**Worked example: gap between filled and empty levels and maximum atomic spin moment of point defects in crystals that contain magnesium**

The table below lists the calculated gap between filled and empty levels and maximum atomic spin moment of 11 point defects in crystals that contain magnesium, obtained with r2SCAN in VASP.

```json
[
  {"crystal": "Mg2ZnO3", "crystal structure": "P-3m1", "defect": "Cu-doped, cell of 48 atoms", "gap between filled and empty levels (eV)": 0.000, "max. spin moment of an atom (μB)": 0.60},
  {"crystal": "MgO2", "crystal structure": "Pa-3", "defect": "6.25% B", "gap between filled and empty levels (eV)": 0.000, "max. spin moment of an atom (μB)": 0.12},
  {"crystal": "MgSnO3", "crystal structure": "R-3", "defect": "25% Al", "gap between filled and empty levels (eV)": 0.000, "max. spin moment of an atom (μB)": 0.17},
  {"crystal": "MgZn7O8", "crystal structure": "Amm2", "defect": "Zn vacancy (site 2 of 4), cell of 31 atoms", "gap between filled and empty levels (eV)": 0.000, "max. spin moment of an atom (μB)": 0.36},
  {"crystal": "MgTiO3", "crystal structure": "R-3", "defect": "25% Nb", "gap between filled and empty levels (eV)": 0.000, "max. spin moment of an atom (μB)": 0.41},
  {"crystal": "MgMoO4", "crystal structure": "P2/c", "defect": "12.5% P", "gap between filled and empty levels (eV)": 0.187, "max. spin moment of an atom (μB)": 0.76},
  {"crystal": "Mg2InAgS4", "crystal structure": "I-42m", "defect": "12.5% Bi", "gap between filled and empty levels (eV)": 0.203, "max. spin moment of an atom (μB)": 0.32},
  {"crystal": "Mg6NiO8", "crystal structure": "Fm-3m", "defect": "Mg interstitial, cell of 31 atoms", "gap between filled and empty levels (eV)": 0.440, "max. spin moment of an atom (μB)": 0.90},
  {"crystal": "MgZnO2", "crystal structure": "Cm", "defect": "Cu-doped, cell of 32 atoms", "gap between filled and empty levels (eV)": 0.519, "max. spin moment of an atom (μB)": 0.67},
  {"crystal": "MgSiN2", "crystal structure": "Pna2_1", "defect": "V-doped, cell of 32 atoms", "gap between filled and empty levels (eV)": 0.815, "max. spin moment of an atom (μB)": 0.96},
  {"crystal": "MgZnCd2S4", "crystal structure": "P3m1", "defect": "Mn-doped, cell of 32 atoms", "gap between filled and empty levels (eV)": 1.910, "max. spin moment of an atom (μB)": 4.41}
]
```

Splitting the table helps. For the 8 crystals that contain oxygen, the mean gap between filled and empty levels is 0.143 eV, and for the remaining ones it is 0.976 eV. If the rows are compared pairwise, the one with the larger gap between filled and empty levels usually also has the larger maximum atomic spin moment. Against the tendency, Mg2InAgS4 with 12.5% Bi combines a larger gap between filled and empty levels than Cu-doped Mg2ZnO3 (0.203 eV against 0.000 eV) with a maximum atomic spin moment that is smaller (0.32 μB against 0.60 μB).